Crystals of space group I4/mmm that contain oxygen: band gap and volume per atom

The values in this table are band gap and volume per atom for 17 crystals of space group I4/mmm that contain oxygen, calculated in SIESTA at the LDA level.

```json
[
  {"crystal": "Au2SeO2", "band gap (eV)": 0.000, "volume per atom (Å³)": 14.233},
  {"crystal": "Zn3Cu2Cl2O4", "band gap (eV)": 0.000, "volume per atom (Å³)": 11.458},
  {"crystal": "V2O5", "band gap (eV)": 0.000, "volume per atom (Å³)": 14.816},
  {"crystal": "Sr2CuI2O2", "band gap (eV)": 0.000, "volume per atom (Å³)": 21.508},
  {"crystal": "Sr2IrO4", "band gap (eV)": 0.000, "volume per atom (Å³)": 13.205},
  {"crystal": "Ca2CuCl2O2", "band gap (eV)": 0.000, "volume per atom (Å³)": 15.001},
  {"crystal": "CuPb2Cl2O2", "band gap (eV)": 0.000, "volume per atom (Å³)": 17.173},
  {"crystal": "Ba4As2O", "band gap (eV)": 0.643, "volume per atom (Å³)": 31.146},
  {"crystal": "Nb2O5", "band gap (eV)": 0.845, "volume per atom (Å³)": 18.537},
  {"crystal": "Ca4As2O", "band gap (eV)": 1.082, "volume per atom (Å³)": 21.395},
  {"crystal": "Sr4As2O", "band gap (eV)": 1.096, "volume per atom (Å³)": 25.961},
  {"crystal": "SrLi2Nb2O7", "band gap (eV)": 1.452, "volume per atom (Å³)": 11.351},
  {"crystal": "Ba3Sn2O7", "band gap (eV)": 1.797, "volume per atom (Å³)": 15.090},
  {"crystal": "BaO2", "band gap (eV)": 1.992, "volume per atom (Å³)": 15.657},
  {"crystal": "Y2SeO2", "band gap (eV)": 2.169, "volume per atom (Å³)": 16.748},
  {"crystal": "Mg2ZnO3", "band gap (eV)": 2.682, "volume per atom (Å³)": 9.222},
  {"crystal": "Ba2HfO4", "band gap (eV)": 3.360, "volume per atom (Å³)": 15.999}
]
```

I could not see any consistent connection between the band gaps and the volumes per atom in this set. Averaged over the 4 entries that contain copper, the band gap is 0.000 eV, compared with 1.317 eV for the remaining ones.